# Results for crystals that contain cobalt: volume per atom, maximum zone-centre phonon frequency without LO shift and density

The following table contains calculated values of the volume per atom, maximum zone-centre phonon frequency without LO shift and density for 8 crystals that contain cobalt. The calculations were performed in SevenNet 0.13.0 with SevenNet-0.

\begin{tabular}{lrrr}
\hline
crystal & volume per atom (Å³) & max. phonon at Γ, no LO shift (cm⁻¹) & density (g/cm³) \\
\hline
MnCoAs2 (Pmn2\_1) & 13.77 & 260.9 & 7.9 \\
Co4GePb (P-6m2) & 13.37 & 232.9 & 10.7 \\
Ti2Nb2Co5Ni (P4/mmm) & 13.26 & 222.3 & 8.0 \\
Al2CoPt (Heusler) & 13.03 & 246.3 & 9.8 \\
Co2Ni2Si3Ge (Pm) & 12.32 & 373.6 & 6.6 \\
TaCo3 (Cu3Au type) & 12.07 & 200.7 & 12.3 \\
CoAgO2 (R-3m) & 10.86 & 471.5 & 7.6 \\
MnCoB2 (Pmn2\_1) & 8.02 & 739.2 & 7.0 \\
\hline
\end{tabular}

The highest maximum zone-centre phonon frequency without LO shift in the table belongs to MnCoB2 (739.2 cm⁻¹). The lowest belongs to TaCo3 (200.7 cm⁻¹). A tendency is apparent: where the density is higher, the maximum zone-centre phonon frequency without LO shift is usually lower. This does not hold for Co4GePb and Ti2Nb2Co5Ni. The density is 10.7 g/cm³ for Co4GePb and 8.0 g/cm³ for Ti2Nb2Co5Ni, whereas the maximum zone-centre phonon frequency without LO shift is 232.9 cm⁻¹ for Co4GePb and 222.3 cm⁻¹ for Ti2Nb2Co5Ni, so that the maximum zone-centre phonon frequency without LO shift of Co4GePb is higher.